### Table of effective electron mass and minimum direct gap, sheets that contain selenium

Calculated effective electron mass and minimum direct gap for 15 sheets that contain selenium follow. Method: GLLB-SC, program: GPAW. Before this step, each structure was relaxed with r2SCAN+D3(BJ).

| crystal | form | electron mass (mₑ) | minimum direct gap (eV) |
|---|---|---|---|
| GaSe | 3 layers | 0.154 | 2.33 |
| Ga2TeSe | 2 layers | 0.165 | 1.71 |
| InSe | 2 layers | 0.178 | 2.00 |
| Sb4Se3S3 | single layer | 0.241 | 2.23 |
| Ga4Se3S | 2 layers | 0.254 | 2.81 |
| W2Se3S | single layer | 0.331 | 2.19 |
| WTeSe | 3 layers | 0.359 | 0.81 |
| W2MoSeS5 | single layer | 0.368 | 2.33 |
| SnSeS | 3 layers | 0.370 | 1.78 |
| AlSe | 2 layers | 0.391 | 3.75 |
| HfPtSe2S2 | 2 layers | 0.443 | 1.04 |
| PtSnSe2S2 | single layer | 0.472 | 2.35 |
| MoSe2 | single layer | 0.500 | 2.02 |
| Ga2SeS | single layer | 0.506 | 3.85 |
| MoTeSe | single layer | 0.511 | 1.77 |

In this set, effective electron mass does not follow minimum direct gap in any clear way. Effective electron mass ranges from 0.154 mₑ for GaSe to 0.511 mₑ for MoTeSe.